### The outward shift of the neighbours, maximum shift of a host atom and defect formation energy of point defects in crystals that contain oxygen

Listed here are 13 point defects in crystals that contain oxygen with their outward shift of the neighbours, maximum shift of a host atom and defect formation energy, all calculated with SevenNet-0 using SevenNet.

| crystal | crystal structure | defect | mean outward shift of neighbours (Å) | max. shift of a host atom (Å) | defect formation energy (eV) |
|---|---|---|---|---|---|
| SrHfO3 | cubic perovskite | Hf vacancy, cell of 39 atoms | 0.026 | 0.3 | 16.550 |
| HfTiO4 | P-42_1m | Hf vacancy, cell of 23 atoms | 0.224 | 0.6 | 15.504 |
| HfTiSi2O8 | P3 | O vacancy (site 4 of 4), cell of 35 atoms | -0.315 | 0.5 | 5.604 |
| TiSiO4 | P2 | O vacancy (site 4 of 6), cell of 35 atoms | -0.376 | 0.4 | 5.528 |
| Bi2SeO2 | I4/mmm | Se vacancy, cell of 24 atoms | -0.022 | 0.1 | 1.582 |
| Sc2CO | R-3m | Sc vacancy, cell of 27 atoms | 0.150 | 0.2 | 4.670 |
| SiO2 | P6_322 | O vacancy (site 1 of 2), cell of 35 atoms | -0.321 | 0.6 | 5.258 |
| ZnCdGe2O6 | R3 | Cd vacancy, cell of 39 atoms | -0.025 | 0.9 | 3.928 |
| Ba2NaCu2AgO4 | P-1 | Ba vacancy, cell of 29 atoms | 0.324 | 1.2 | 4.253 |
| LiTi2BiO6 | Pmm2 | O vacancy (next to 2 Li and 2 Ti), cell of 29 atoms | 0.257 | 0.5 | 5.392 |
| ScAl2GaO6 | R3 | Al-on-Ga antisite, cell of 40 atoms | -0.060 | 0.1 | -2.777 |
| LaYAl2O6 | R32 | O vacancy (6-fold site), cell of 39 atoms | 0.076 | 0.3 | 7.454 |
| In2O3 | Ia-3 | In vacancy (site 1 of 2), cell of 39 atoms | 0.237 | 0.2 | 7.754 |

No clear pattern links the outward shift of the neighbours to the defect formation energy in these data. The 3 crystals that contain silicon have a mean outward shift of the neighbours of -0.337 Å, against 0.119 Å for the rest. Of the crystals listed, the Ba vacancy in Ba2NaCu2AgO4 has the largest outward shift of the neighbours (0.324 Å) and the O vacancy in TiSiO4 the smallest outward shift of the neighbours (-0.376 Å).

Each defect is neutral. Its energy is given for exchange of atoms with the pure elements.